### Degree of spin polarisation near the Fermi level and density of states near the Fermi level across crystals of space group P-6m2

Take 6 crystals of space group P-6m2. Their degree of spin polarisation near the Fermi level and density of states near the Fermi level were worked out with WC in FLEUR, and that is what the table shows. The geometries used here come from an earlier relaxation with PBEsol. Keep in mind that the mean atomic mass is fixed by the formula and isn't calculated.

\begin{tabular}{lrrr}
\hline
crystal & degree of spin polarisation (\%) & DOS within 0.2 eV of the Fermi level (states/eV per atom) & mean atomic mass (u) \\
\hline
YGaFe3Bi & 14 & 0.90 & 89 \\
Co3Cu & 64 & 0.98 & 60 \\
Mn4HgPb & 16 & 0.90 & 105 \\
CoCu3 & 45 & 0.62 & 62 \\
Co6NiPt & 50 & 0.69 & 76 \\
LaFeNi4 & 57 & 1.00 & 72 \\
\hline
\end{tabular}

If you run down the column, Co3Cu has the highest degree of spin polarisation near the Fermi level at 64 %, and YGaFe3Bi has the lowest at 14 %. On the whole, the higher the degree of spin polarisation near the Fermi level, the lower the mean atomic mass, as a rule rather than without fail. An exception is Mn4HgPb: its degree of spin polarisation near the Fermi level is higher than that of YGaFe3Bi (16 % against 14 %), yet its mean atomic mass is higher (105 u against 89 u). Averaged over the 3 crystals that contain cobalt, the degree of spin polarisation near the Fermi level is 53 %. For the remaining ones it is 29 %.